## Calculated Fermi velocity, degree of spin polarisation near the Fermi level and maximum atomic spin moment for crystals with the Heusler structure

Using VASP and SCAN, the Fermi velocity, degree of spin polarisation near the Fermi level and maximum atomic spin moment were calculated for 8 crystals with the Heusler structure, as listed in the table below. Before these calculations, all structures had been relaxed with PBEsol.

| crystal | mean Fermi velocity (×10⁵ m/s) | degree of spin polarisation (%) | max. spin moment of an atom (μB) |
|---|---|---|---|
| MnCo2Si | 5.7 | 99.7 | 3.11 |
| MnCo2Ge | 5.3 | 85.3 | 3.19 |
| MnRu2Si | 3.4 | 93.7 | 3.14 |
| Co2NiGe | 3.3 | 52.0 | 1.39 |
| GaCoCu2 | 2.8 | 68.1 | 1.52 |
| CrAlRu2 | 1.9 | 84.1 | 1.43 |
| CrAlFe2 | 1.6 | 99.9 | 1.34 |
| Eu2AuGe | 1.0 | 89.8 | 6.55 |

In this table, the maximum atomic spin moment and the Fermi velocity show no clear relation. Splitting the table helps here: 3 crystals contain germanium, with a mean maximum atomic spin moment of 3.71 μB, against 2.11 μB for the others.